For each of 7 crystals of space group Fmm2 that contain nitrogen, the workflow calculated the volume per atom, lattice parameter c and lattice parameter b with r2SCAN+rVV10, using VASP. The results are collected in the following table.

```
crystal  volume per atom (Å³)  c (Å)   b (Å)
BN                       8.88  4.330  6.5540
ScB2N3                   9.86  4.846  8.4779
AlB2N3                   9.99  4.670  8.1304
GaB2N3                  10.18  4.702  8.1762
InB2N3                  10.80  4.880  8.4825
AlP2N3                  10.84  6.380  7.9803
GaN                     12.98  5.414  5.8394
```

The values for volume per atom and lattice parameter b appear unrelated in this table. The largest lattice parameter b in this set belongs to InB2N3 (8.4825 Å), and the smallest lattice parameter b belongs to GaN (5.8394 Å).